For this exercise we took 10 crystals of space group P2_13 that contain platinum and calculated their density and lattice parameter a with r2SCAN, using VASP. The results are in the table. The column with the mean atomic mass was taken from the formulas, not from the calculations.

```
crystal  density (g/cm³)  mean atomic mass (u)  a (Å)
BaPtPb              9.29                 179.9  7.280
CaPt                8.95                 117.6  5.589
BaPtSi              8.05                 120.2  6.677
BaPtP               8.52                 121.1  6.567
LiPt               12.66                 101.0  4.732
PtGe               13.48                 133.9  5.090
AlPt               12.71                 111.0  4.878
GaPt               14.75                 132.4  4.922
PtSbAs             10.61                 130.6  6.259
PtSi               12.34                 111.6  4.934
```

The lattice parameter a was largest for BaPtPb at 7.280 Å and smallest for LiPt at 4.732 Å. When we sorted the crystals by density, the lattice parameter a mostly went the other way: where the density was higher, the lattice parameter a was usually smaller. The trend breaks for BaPtPb and BaPtP. Although the density of BaPtPb is higher (9.29 g/cm³, compared with 8.52 g/cm³ for BaPtP), the lattice parameter a of BaPtPb is larger (7.280 Å, compared with 6.567 Å). The 3 crystals that contain barium had a mean lattice parameter a of 6.841 Å. For the other crystals the mean was 5.201 Å.